### Table of Sommerfeld coefficient and quasiparticle mass enhancement for crystals of two elements

Calculated here with PBEsol+DMFT in w2dynamics: Sommerfeld coefficient and quasiparticle mass enhancement of 7 crystals of two elements, one row per crystal. No relaxation was part of these runs. The structures had already been relaxed with rVV10. The calculations assume a paramagnet at 600 K.

| crystal | structure | Sommerfeld coefficient γ (mJ/(K²·mol of atoms)) | mass enhancement |
|---|---|---|---|
| MoS3 | Cmcm | 0.8 | 1.051 |
| MoS2 | P6_3mc | 1.0 | 1.098 |
| MoSe3 | Cmcm | 1.4 | 1.102 |
| TiTe2 | R3m | 1.6 | 1.150 |
| VS2 | P6_3mc | 3.1 | 1.429 |
| VSe2 | CdI2 type | 4.1 | 1.644 |
| VTe2 | CdI2 type | 7.2 | 2.218 |

Ordered by Sommerfeld coefficient, the crystals fall in exactly the same sequence as when ordered by quasiparticle mass enhancement, with no exceptions. At the top of the range sits VTe2, with a quasiparticle mass enhancement of 2.218. MoS3 is at the bottom with 1.051.